Calculated density and maximum zone-centre phonon frequency without LO shift of crystals that contain scandium

Take 10 crystals that contain scandium. Their density and maximum zone-centre phonon frequency without LO shift, as listed below, were obtained from SevenNet-l3i5 calculations in SevenNet 0.13.0.

| crystal | density (g/cm³) | max. phonon at Γ, no LO shift (cm⁻¹) |
|---|---|---|
| ScTaGe2O6 (Fm-3m) | 5.992 | 894.0 |
| ScTaSn2O6 (Fm-3m) | 6.806 | 826.5 |
| Sr2ScTaO6 (R-3) | 6.122 | 802.4 |
| KScNb2O6 (P4/mmm) | 4.594 | 744.5 |
| Sc2Al2InN5 (Immm) | 5.034 | 707.0 |
| Sc4InN5 (Immm) | 5.118 | 607.7 |
| LuYSc2O6 (P3m1) | 6.056 | 587.9 |
| ScInCd3O6 (R3m) | 5.876 | 560.8 |
| Sc3ZnO (Pm-3m) | 4.263 | 350.3 |
| YSc3AlInP6 (Pmm2) | 3.910 | 327.5 |

In the table, ScTaSn2O6 has the highest density. That value is 6.806 g/cm³. At the other end sits YSc3AlInP6, with 3.910 g/cm³. Now compare the density with the maximum zone-centre phonon frequency without LO shift. Crystals whose density is higher mostly have a higher maximum zone-centre phonon frequency without LO shift too. This is a tendency, not a strict rule.

LuYSc2O6 and KScNb2O6 break the pattern. The density of LuYSc2O6 is higher: 6.056 g/cm³ against 4.594 g/cm³. But its maximum zone-centre phonon frequency without LO shift is lower: 587.9 cm⁻¹ against 744.5 cm⁻¹. ScTaGe2O6 and LuYSc2O6 almost match in density: 5.992 g/cm³ against 6.056 g/cm³. In maximum zone-centre phonon frequency without LO shift they differ clearly: 894.0 cm⁻¹ against 587.9 cm⁻¹. Look at the 3 crystals that contain tantalum. On average their density is 6.307 g/cm³. For the rest it is 4.979 g/cm³.